Crystals of space group C2/m that contain oxygen: calculated net spin moment per atom outside the frozen 4f shells, formation energy and volume per atom

Calculations with PBE+U in VASP give the net spin moment per atom outside the frozen 4f shells, formation energy and volume per atom listed below for 6 crystals of space group C2/m that contain oxygen.

| crystal | net moment per atom, without frozen 4f (μB) | formation energy (eV/atom) | volume per atom (Å³) |
|---|---|---|---|
| NdV4Mn3O12 | 0.2 | -2.528 | 10.94 |
| Sr4PrMn5O15 | 0.6 | -2.571 | 11.65 |
| Er2Mn3Sb3O14 | 0.2 | -2.479 | 12.33 |
| BaHo2Ni2O7 | 0.2 | -2.605 | 12.37 |
| CaNdCrO4 | 0.0 | -3.156 | 12.99 |
| Sr2NdV3O8 | 0.4 | -2.919 | 13.48 |

Crystals with a higher formation energy tend to have a smaller volume per atom. One exception concerns Er2Mn3Sb3O14 and NdV4Mn3O12. The formation energy is higher for Er2Mn3Sb3O14 (-2.479 eV/atom) than for NdV4Mn3O12 (-2.528 eV/atom), while the volume per atom of Er2Mn3Sb3O14, at 12.33 Å³, is larger than that of NdV4Mn3O12, at 10.94 Å³.